PET-OMat-S calculations performed in UPET 0.3.1 provide the density and mean nearest-neighbour distance of the 8 crystals that contain lutetium collected here. The mean atomic mass is not a result of the calculations but follows directly from the chemical formula.

```
crystal      structure  density (g/cm³)  mean atomic mass (u)  mean nearest-neighbour distance (Å)
LuScB2O6           R-3              5.2                  33.8                                 1.55
NaLuVO4           I4mm              6.3                  44.7                                 1.98
LuF3             P-3m1              7.0                  58.0                                 2.20
LaLuAl2O6          R32              7.2                  46.4                                 1.99
LuCuBrN           P3m1              7.4                  83.1                                 2.16
Lu3Mn3Ga2Si        P-6              8.6                  95.3                                 2.70
Lu3InC           Pm-3m              9.9                 130.3                                 2.59
LuAuSi           P-6m2             11.5                 133.3                                 2.67
```

Lu3Mn3Ga2Si and LuScB2O6 mark the two ends of the mean nearest-neighbour distance range, at 2.70 Å and 1.55 Å respectively. Mean nearest-neighbour distance and mean atomic mass are positively correlated in this set: crystals whose mean nearest-neighbour distance is larger mostly have a higher mean atomic mass. This does not apply to every pair. LuF3 has a larger mean nearest-neighbour distance than LuCuBrN (2.20 Å and 2.16 Å) and nevertheless a lower mean atomic mass (58.0 u and 83.1 u).